For 6 crystals of space group P2 that contain chlorine, the density and mean nearest-neighbour distance were calculated with MACE-MPA-0+D3(BJ), using MACE 0.3.16, and are listed in the table. Mean atomic masses are derived from the formulas and are not outputs of the calculations.

| crystal | mean atomic mass (u) | density (g/cm³) | mean nearest-neighbour distance (Å) |
|---|---|---|---|
| ZrTiCl8 | 42.3 | 2.59 | 2.3281 |
| NbSbCl8 | 49.8 | 2.84 | 2.3796 |
| ZrHfCl8 | 55.3 | 3.27 | 2.3895 |
| NbBiCl8 | 58.5 | 3.37 | 2.4081 |
| ZrBr2Cl2 | 64.4 | 3.52 | 2.4811 |
| ZrHfBr4Cl4 | 73.1 | 4.03 | 2.4697 |

The mean nearest-neighbour distance ranges from 2.3281 Å for ZrTiCl8 to 2.4811 Å for ZrBr2Cl2. Crystals with a higher mean atomic mass tend to have a larger mean nearest-neighbour distance as well. The trend does not hold for ZrHfBr4Cl4 and ZrBr2Cl2. Although ZrHfBr4Cl4 has a higher mean atomic mass (73.1 u versus 64.4 u), its mean nearest-neighbour distance is smaller, at 2.4697 Å compared with 2.4811 Å.